Overview of the ionisation energy, band gap and electron affinity of films that contain tellurium

This table gives the ionisation energy, band gap and electron affinity of 12 films that contain tellurium. All values were calculated with LDA using GPAW. Prior to these calculations, the crystal structures were relaxed with PBE.

```json
[
  {"crystal": "ZnTe(11-20)", "crystal structure": "wurtzite", "film": "4.4 Å", "ionisation energy (eV)": 5.810, "band gap (eV)": 2.82, "electron affinity (eV)": 3.0},
  {"crystal": "CdPbTeSe(11-20)", "crystal structure": "R3m", "film": "6.5 Å", "ionisation energy (eV)": 5.106, "band gap (eV)": 1.55, "electron affinity (eV)": 3.6},
  {"crystal": "Y2Te2O(11-20)", "crystal structure": "P-6m2", "film": "8.0 Å", "ionisation energy (eV)": 4.495, "band gap (eV)": 0.82, "electron affinity (eV)": 3.7},
  {"crystal": "MgCd2Te2Se(11-20)", "crystal structure": "P3m1", "film": "4.5 Å", "ionisation energy (eV)": 5.910, "band gap (eV)": 2.13, "electron affinity (eV)": 3.8},
  {"crystal": "Zn3TeSeS(010)", "crystal structure": "Cm", "film": "6.1 Å", "ionisation energy (eV)": 5.875, "band gap (eV)": 1.91, "electron affinity (eV)": 4.0},
  {"crystal": "ZnCd2Te3(11-20)", "crystal structure": "P3m1", "film": "9.2 Å", "ionisation energy (eV)": 5.513, "band gap (eV)": 1.37, "electron affinity (eV)": 4.1},
  {"crystal": "Cd2HgTe3(100)", "crystal structure": "I-4m2", "film": "7.1 Å", "ionisation energy (eV)": 5.353, "band gap (eV)": 1.08, "electron affinity (eV)": 4.3},
  {"crystal": "Cd3Te2S(100)", "crystal structure": "I-4m2", "film": "6.8 Å", "ionisation energy (eV)": 5.519, "band gap (eV)": 1.10, "electron affinity (eV)": 4.4},
  {"crystal": "Zn2Hg3Te4Se(010)", "crystal structure": "Cm", "film": "9.0 Å", "ionisation energy (eV)": 5.315, "band gap (eV)": 0.83, "electron affinity (eV)": 4.5},
  {"crystal": "CdTe(10-10)", "crystal structure": "wurtzite", "film": "12.1 Å", "ionisation energy (eV)": 5.538, "band gap (eV)": 1.03, "electron affinity (eV)": 4.5},
  {"crystal": "AgInTe2(11-20)", "crystal structure": "R3m", "film": "7.0 Å", "ionisation energy (eV)": 5.181, "band gap (eV)": 0.46, "electron affinity (eV)": 4.7},
  {"crystal": "Te5Se(100)", "crystal structure": "C2", "film": "11.7 Å", "ionisation energy (eV)": 5.213, "band gap (eV)": 0.47, "electron affinity (eV)": 4.7}
]
```

The ionisation energy ranges from 4.495 eV for Y2Te2O(11-20) to 5.910 eV for MgCd2Te2Se(11-20). Crystals with a higher ionisation energy tend to have a larger band gap as well, although the trend is not without exceptions. For CdTe(10-10) and CdPbTeSe(11-20), the trend is reversed: CdTe(10-10) has the higher ionisation energy of the two (5.538 eV and 5.106 eV), but the band gap of CdTe(10-10) (1.03 eV) is smaller than that of CdPbTeSe(11-20) (1.55 eV). Another exception concerns AgInTe2(11-20) and Y2Te2O(11-20). Although the ionisation energy of AgInTe2(11-20) is higher (5.181 eV compared with 4.495 eV), its band gap (0.46 eV) is smaller than that of Y2Te2O(11-20) (0.82 eV). I find a mean ionisation energy of 5.628 eV for the 4 crystals that contain zinc, and 5.289 eV for the rest.